# Calculated density and band gap for crystals that contain chlorine

The density and band gap given here for 13 crystals that contain chlorine were obtained by calculation, using WC as implemented in SIESTA. The mean atomic mass depends only on the formula and is listed for reference, not as a calculated result.

| crystal | structure | density (g/cm³) | mean atomic mass (u) | band gap (eV) |
|---|---|---|---|---|
| Ta2Au2P3Cl3 | Amm2 | 8.578 | 95.51 | 0.000 |
| KLiWCl6 | F-43m | 3.422 | 49.18 | 0.000 |
| K2PtCl6 | Fm-3m | 3.536 | 54.00 | 1.563 |
| Rb2PtCl6 | Fm-3m | 4.012 | 64.30 | 1.666 |
| Na2SnCl6 | Fm-3m | 2.756 | 41.93 | 1.786 |
| Cs2PtCl6 | Fm-3m | 4.304 | 74.84 | 1.821 |
| BaPbC2S2N2Cl2 | Pm | 4.135 | 53.16 | 2.675 |
| BaSbClO2 | Cmcm | 5.268 | 65.31 | 2.906 |
| K3GaCl6 | Fm-3m | 2.320 | 39.97 | 3.361 |
| Cs3GaCl6 | Fm-3m | 3.419 | 68.12 | 3.663 |
| CaCl2 | Pnma | 2.797 | 36.99 | 5.001 |
| Cs2LiLuCl6 | R-3m | 3.897 | 66.04 | 5.127 |
| BaCa3Cl4F4 | I4mm | 3.548 | 39.61 | 5.629 |

Looking at the density and the mean atomic mass side by side, the two tend to rise together. BaPbC2S2N2Cl2 and Cs3GaCl6 go against this tendency. The density of BaPbC2S2N2Cl2 (4.135 g/cm³) is higher than that of Cs3GaCl6 (3.419 g/cm³), yet its mean atomic mass (53.16 u) is lower than the mean atomic mass of Cs3GaCl6 (68.12 u).

Although the atoms of Cs3GaCl6 are heavier, Cs3GaCl6 has the lower density. This is because each atom occupies more space: 33.08 Å³, compared with 21.35 Å³ in BaPbC2S2N2Cl2. The density increases step by step along K2PtCl6 3.536 g/cm³, Rb2PtCl6 4.012 g/cm³, Cs2PtCl6 4.304 g/cm³, where one element is exchanged for the one below it in the same group.